# Density, volume per atom and formation energy of crystals that contain boron

This table holds density, volume per atom and formation energy of 8 crystals that contain boron. Each value is an r2SCAN result from the unnamed code.

| crystal | structure | density (g/cm³) | volume per atom (Å³) | formation energy (eV/atom) |
|---|---|---|---|---|
| InGeB | P6_3/mmc | 5.782 | 19.0 | 0.44 |
| GaB5As6 | Cm | 5.272 | 15.0 | -0.04 |
| Ga3BSbP3 | Pmm2 | 4.568 | 19.8 | -0.22 |
| Al2GaInBAs5 | R3m | 4.681 | 22.1 | -0.27 |
| CeYCo6B4 | P6/mmm | 8.053 | 10.8 | -0.40 |
| CoW2B2 | Immm | 14.653 | 10.2 | -0.43 |
| HfNb5B4 | P4/m | 8.805 | 12.9 | -0.66 |
| NbBO4 | I4_1/amd | 5.229 | 8.9 | -2.80 |

As a rule, where the formation energy is higher, the volume per atom is larger too. Against the trend, InGeB has a higher formation energy than Al2GaInBAs5, 0.44 eV/atom against -0.27 eV/atom, and a volume per atom that is smaller, 19.0 Å³ against 22.1 Å³. InGeB has the highest formation energy in the table, 0.44 eV/atom. NbBO4 has the lowest, -2.80 eV/atom.

Some of these crystals exist only on paper. Calculations like these cannot tell which of them can be made.